Computed density of states near the Fermi level and Fermi velocity of crystals of space group P4mm

We computed density of states near the Fermi level and Fermi velocity with rSCAN in VASP 6.6.1 for 10 crystals of space group P4mm, and the table gives the results. The geometries come from an earlier relaxation with PBE. Unlike the other columns, the mean atomic mass needs no calculation, since the formula fixes it.

| crystal | mean atomic mass (u) | DOS within 0.2 eV of the Fermi level (states/eV per atom) | mean Fermi velocity (×10⁵ m/s) |
|---|---|---|---|
| CoNi2Pt | 92.8 | 1.13 | 3.196 |
| ZnNiRuSn | 86.0 | 0.36 | 5.419 |
| TiAlCoRh | 59.2 | 0.62 | 2.782 |
| MnZnNiSn | 74.4 | 0.46 | 4.638 |
| TiAlCoNi | 48.1 | 0.45 | 4.165 |
| Ni2PdPt | 104.7 | 0.96 | 3.493 |
| FeNi2Pt | 92.1 | 1.04 | 3.245 |
| TiAlCoAg | 60.4 | 0.67 | 3.490 |
| ZnFeNiSn | 74.7 | 0.53 | 3.572 |
| ZnCoNiSn | 75.4 | 0.46 | 5.322 |

At one end of the Fermi velocity range we find ZnNiRuSn with 5.419 ×10⁵ m/s, and at the other end TiAlCoRh with 2.782 ×10⁵ m/s. As a rule, crystals with a higher Fermi velocity here have a lower density of states near the Fermi level, though not every pair follows it.

The tendency does not hold for Ni2PdPt compared with TiAlCoRh. Although the Fermi velocity of Ni2PdPt is higher, at 3.493 ×10⁵ m/s against 2.782 ×10⁵ m/s, its density of states near the Fermi level of 0.96 states/eV per atom is higher than the 0.62 states/eV per atom of TiAlCoRh. If we split the table, the 4 crystals that contain zinc average 4.738 ×10⁵ m/s in Fermi velocity, the remaining ones 3.395 ×10⁵ m/s.